## A comparison of density of states near the Fermi level and density among crystals of space group R-3m

This screening covered 7 crystals of space group R-3m. Their density of states near the Fermi level and density were computed with PBE+D3 in CP2K and are collected in the table. The mean atomic mass is not a calculated result. It follows directly from the chemical formula.

```
crystal	DOS within 0.2 eV of the Fermi level (states/eV per atom)	mean atomic mass (u)	density (g/cm³)
Sn	0.54	119	6.7
LiIn	0.45	61	4.8
As	0.43	75	6.2
Ca2N	0.31	31	2.2
Lu2BiP	0.30	147	9.9
Lu2BiAs	0.18	158	10.1
Lu2BiSb	0.15	170	9.8
```

Sn has the highest density of states near the Fermi level in the set, at 0.54 states/eV per atom, while the lowest density of states near the Fermi level belongs to Lu2BiSb, at 0.15 states/eV per atom. Crystals with a higher mean atomic mass tend to have a lower density of states near the Fermi level, though not without exceptions. The trend has exceptions. Sn has a higher mean atomic mass than Ca2N (119 u against 31 u), yet its density of states near the Fermi level, 0.54 states/eV per atom, is higher than that of Ca2N, 0.31 states/eV per atom. The density of states near the Fermi level drops steadily as we move down the group in Lu2BiP 0.30 states/eV per atom, Lu2BiAs 0.18 states/eV per atom, Lu2BiSb 0.15 states/eV per atom. Mean density of states near the Fermi level: 0.21 states/eV per atom for the 3 crystals that contain lutetium, 0.43 states/eV per atom for all others.